# Results for point defects in crystals that contain oxygen: gap between filled and empty levels and change in volume per atom

The table lists the gap between filled and empty levels and change in volume per atom of 10 point defects in crystals that contain oxygen. All values were calculated with r2SCAN in the unnamed code.

| crystal | crystal structure | defect | gap between filled and empty levels (eV) | change in volume (%) |
|---|---|---|---|---|
| KNbO3 | Amm2 | 16.7% S | 1.272 | 14.4 |
| ScVO4 | I4_1/a | 25% Pb | 0.000 | 4.9 |
| ZnWO4 | P2/c | Cd-doped, cell of 24 atoms | 3.359 | 3.7 |
| In2Si2O7 | C2/m | Hf-doped, cell of 33 atoms | 0.000 | 1.3 |
| SiO2 | rutile | N-doped, +1% biaxial strain in the (001) plane, cell of 24 atoms | 1.670 | 0.6 |
| Ag2O3 | Fdd2 | In-doped, cell of 30 atoms | 0.620 | 0.5 |
| LiCr3O8 | Pnnm | Be-doped, cell of 48 atoms | 0.000 | -0.7 |
| NiMoO4 | P2/c | Al-doped, cell of 24 atoms | 0.000 | -1.8 |
| In2Ge2O7 | C2/m | 25% Si | 2.921 | -2.2 |
| ZrTi2Pb3O9 | Pmm2 | F-doped, cell of 30 atoms | 0.000 | -2.3 |

Sorting the crystals by change in volume per atom does not put them in any clear order of gap between filled and empty levels.